For 6 films with (010) faces, we worked out the work function and density of states near the Fermi level. The method was revPBE, and the program was VASP. The table shows the values. The crystal structures were relaxed with PBEsol before these calculations.

```
crystal        crystal structure    film  work function (eV)  DOS within 0.2 eV of the Fermi level (states/eV per atom)
YNi(010)                    Pnma   8.1 Å                 3.3                                                        0.7
Ti2SiGe(010)               P-6m2   7.0 Å                 3.3                                                        1.1
Nb2AsP(010)                 Imm2   6.8 Å                 4.5                                                        0.6
HfTiW2O8(010)               Cmmm  10.3 Å                 4.5                                                        0.5
WP2(010)                  Cmc2_1  22.3 Å                 4.8                                                        0.3
Pt2Se3S(010)                  Cm   7.4 Å                 5.1                                                        0.6
```

The work function and the density of states near the Fermi level tend to move in opposite directions. A crystal with a larger work function usually has a lower density of states near the Fermi level. The trend does not hold for Pt2Se3S(010) and HfTiW2O8(010). Pt2Se3S(010) has a work function of 5.1 eV and HfTiW2O8(010) one of 4.5 eV. Still, the density of states near the Fermi level of Pt2Se3S(010) is higher: 0.6 states/eV per atom against 0.5 states/eV per atom.